### Density, volume per atom and formation energy of crystals of space group I-4, as calculated

What you see in the table are the density, volume per atom and formation energy of 15 crystals of space group I-4, calculated with HSE06 using VASP. The column with the mean atomic mass needs no calculation at all. You can read it off the formula.

```
crystal,mean atomic mass (u),density (g/cm³),volume per atom (Å³),formation energy (eV/atom)
Na2AlGaS4,33.87,2.462,22.841,-1.20
Ca2SiSnP4,43.86,3.022,24.099,-0.63
Sc2CuAgS4,48.70,3.557,22.734,-1.30
Cd2SiSnP4,61.94,4.419,23.276,-0.20
BeCu2GeSe4,65.58,5.339,20.396,-0.52
Ga4SiGeSe2,67.19,4.715,23.666,-0.33
AlAg2BSe4,71.18,5.404,21.869,-0.46
ZnCuAgSiSe4,72.60,5.253,22.947,-0.51
In4SeC2S,74.29,5.797,21.282,0.11
TlCu2BSe4,82.27,6.446,21.192,-0.26
MgHgGe2As4,83.73,5.576,24.937,-0.20
MgHgSn2As4,95.25,5.660,27.946,-0.24
MgHgPb2As4,117.37,6.611,29.482,-0.08
AlCdAgHgTe4,119.78,6.023,33.025,-0.47
SiSnPb2Sb4,131.03,7.855,27.699,0.19
```

If you sort by density, the mean atomic mass tends to climb along with it. It is a tendency, not a strict rule. One pair that breaks the pattern is In4SeC2S and MgHgGe2As4. The density of In4SeC2S is 5.797 g/cm³ and that of MgHgGe2As4 is 5.576 g/cm³, yet the mean atomic mass of In4SeC2S, 74.29 u, is lower than the 83.73 u of MgHgGe2As4. Compare the volumes per atom: 24.937 Å³ for MgHgGe2As4 and 21.282 Å³ for In4SeC2S. The extra room in MgHgGe2As4 more than makes up for its heavier atoms, and because density is mean atomic mass over volume per atom, that explains why MgHgGe2As4 is less dense. Of all the crystals here, SiSnPb2Sb4 has the highest density, at 7.855 g/cm³, and Na2AlGaS4 has the lowest, at 2.462 g/cm³.